The table lists the Young's modulus and volume per atom of 8 crystals that contain tellurium, calculated with PET-OMat-S in UPET.

| crystal | Young's modulus (GPa) | volume per atom (Å³) |
|---|---|---|
| Sn5Te4Se (C2/m) | 51.0 | 31.802 |
| Al2TeS (R-3m) | 64.4 | 21.275 |
| Zn2TeSe (P4/mmm) | 77.9 | 21.874 |
| Ti6FeTeS (P-6) | 142.1 | 15.961 |
| TaVTe5Se3 (P1) | 53.1 | 26.535 |
| Cu2GeTeS2 (Imm2) | 78.2 | 21.328 |
| Zn2CdHgTe4 (Cm) | 42.3 | 32.957 |
| AlGaInTe3 (C2/m) | 52.5 | 27.824 |

Where the volume per atom is larger, the Young's modulus is mostly lower. Compare Zn2TeSe with Al2TeS: the volume per atom is 21.874 Å³ and 21.275 Å³ respectively, so Zn2TeSe has the larger volume per atom, yet its Young's modulus is higher (77.9 GPa against 64.4 GPa). The 3 crystals that contain sulfur have a mean Young's modulus of 94.9 GPa. The others average 55.4 GPa. The Young's modulus ranges from 42.3 GPa for Zn2CdHgTe4 to 142.1 GPa for Ti6FeTeS.